# Results for crystals of space group Pm-3n: lattice parameter a and density

This table gives calculated values, not measured ones: the lattice parameter a and density of 8 crystals of space group Pm-3n, obtained with LDA in ABINIT.

```
crystal  a (Å)  density (g/cm³)
V3Ge     4.659             7.40
V3Sn     4.854             7.88
V3Si     4.606             6.15
Nb3Rh    5.077             9.69
Nb3Os    5.081            11.88
Ta3Sb    5.192            15.77
Ta3Au    5.125            18.25
V3Au     4.765            10.74
```

In general, the lattice parameter a rises with the density, although not in every case. Counter to this tendency, the lattice parameter a of Ta3Au (5.125 Å) is smaller than that of Ta3Sb (5.192 Å), even though the density of Ta3Au is higher (18.25 g/cm³ vs 15.77 g/cm³). The 4 crystals that contain vanadium have a mean density of 8.04 g/cm³, the others a mean of 13.90 g/cm³. With only one element exchanged down its group, the density grows step by step: V3Si 6.15 g/cm³, V3Ge 7.40 g/cm³, V3Sn 7.88 g/cm³.